### Table: density and mean nearest-neighbour distance for crystals of space group Pm

The table below lists the density and mean nearest-neighbour distance of 16 crystals of space group Pm, which I calculated with PBE in Quantum ESPRESSO 7.5. The mean atomic mass in the table is not a result of the calculations. It follows directly from the formula.

| crystal | density (g/cm³) | mean nearest-neighbour distance (Å) | mean atomic mass (u) |
|---|---|---|---|
| GaAl3N4 | 3.92 | 1.910 | 25.84 |
| CsTl3Pb4Br12 | 5.51 | 3.080 | 126.68 |
| Ga2B2Sb2AsP | 5.20 | 2.246 | 63.81 |
| TaNbW2 | 15.69 | 2.779 | 160.38 |
| Al2Ga3In3N8 | 5.79 | 1.971 | 44.98 |
| Hf2CN | 13.05 | 2.274 | 95.75 |
| Ni3PdSi3Ge | 6.84 | 2.343 | 54.92 |
| NiPdPt4Si3 | 13.39 | 2.411 | 114.41 |
| In4AsP3 | 4.80 | 2.589 | 78.39 |
| Pt2Ru2Si3Ge | 10.56 | 2.438 | 93.65 |
| Mg3Hg5O8 | 7.94 | 2.092 | 75.24 |
| Sc2GaSbTe5Se | 5.28 | 2.814 | 99.84 |
| La2LuScO6 | 6.71 | 2.185 | 59.37 |
| BaSr3Zr4O12 | 5.52 | 2.206 | 47.85 |
| AlGa2InAs2N2 | 5.27 | 2.113 | 57.39 |
| Ga2In2Sb2AsP | 5.15 | 2.568 | 89.81 |

If I compare two crystals from the table, the one with the higher mean atomic mass more often than not has the larger mean nearest-neighbour distance. I would point to Mg3Hg5O8 and Ni3PdSi3Ge as a case that goes against this. Although Mg3Hg5O8 has the higher mean atomic mass (75.24 u, compared with 54.92 u), its mean nearest-neighbour distance (2.092 Å) is smaller than that of Ni3PdSi3Ge (2.343 Å).

Here is another case that does not fit. Compared with In4AsP3, Hf2CN has the higher mean atomic mass, 95.75 u against 78.39 u, and still its mean nearest-neighbour distance is smaller: 2.274 Å as opposed to 2.589 Å. The mean nearest-neighbour distance ranges from 1.910 Å for GaAl3N4 up to 3.080 Å for CsTl3Pb4Br12.